**Computed band gaps of crystals that contain beryllium**

We compute the band gaps of 11 crystals that contain beryllium with LDA, using Quantum ESPRESSO, and collect the results in the table. The crystal structures stem from an earlier PBEsol relaxation. The mean atomic mass does not come from the calculations but follows from the formula.

| crystal | band gap (eV) | mean atomic mass (u) |
|---|---|---|
| BeO (wurtzite) | 7.631 | 13 |
| BeF2 (P6_222) | 7.820 | 16 |
| BeSO4 (I-4) | 6.903 | 18 |
| BeSeO4 (I-4) | 3.989 | 25 |
| BeTeO4 (I-4) | 2.655 | 33 |
| Be2CoNi (Heusler) | 0.000 | 34 |
| Be2GeSnP4 (I-4) | 0.747 | 42 |
| ZnBeGeSnP4 (I-4) | 0.794 | 49 |
| Zn6BeHgS8 (P3m1) | 1.086 | 54 |
| K4BeSb2 (R-3m) | 0.957 | 58 |
| BeNiPt2 (P4/mmm) | 0.000 | 114 |

- Where the mean atomic mass is higher, the band gap is usually smaller.
- One exception involves K4BeSb2 and Be2CoNi. The mean atomic mass of K4BeSb2 is higher (58 u against 34 u), but its band gap is larger (0.957 eV against 0.000 eV).
- The band gap drops at every step of the series BeSO4 6.903 eV, BeSeO4 3.989 eV, BeTeO4 2.655 eV.

Band gaps calculated with LDA are usually smaller than measured ones.